### Bulk modulus, volume per atom and density for a set of crystals that contain copper

Calculations with r2SCAN+D3(BJ), carried out in VASP 6.6.1, yielded the bulk modulus, volume per atom and density of the 6 crystals that contain copper shown in the table. The mean atomic mass listed in the table is obtained from the formula alone.

```
crystal  structure  mean atomic mass (u)  bulk modulus (GPa)  volume per atom (Å³)  density (g/cm³)
Cu2O         Pn-3m                 47.70                 130                12.690              6.2
CuTe     rock salt                 95.57                  85                19.882              8.0
CuTe     NiAs type                 95.57                  86                20.038              7.9
CuBr      wurtzite                 71.72                  53                22.171              5.4
CuTe          Pmmn                 95.57                  33                22.407              7.1
CuI       wurtzite                 95.22                  48                26.667              5.9
```

As a rule, crystals whose density is higher also have a higher mean atomic mass. An exception is formed by Cu2O and CuBr: Cu2O has the higher density (6.2 g/cm³ against 5.4 g/cm³), yet its mean atomic mass is lower (47.70 u against 71.72 u). More room is taken up by each atom in CuBr than in Cu2O (22.171 Å³ against 12.690 Å³). This accounts for the lower density of CuBr, even though its atoms are heavier. The 3 crystals that contain tellurium have a mean density of 7.7 g/cm³, against 5.8 g/cm³ for the remaining ones. Among the crystals listed, CuTe (rock salt) has the highest density, at 8.0 g/cm³, and CuBr the lowest, at 5.4 g/cm³.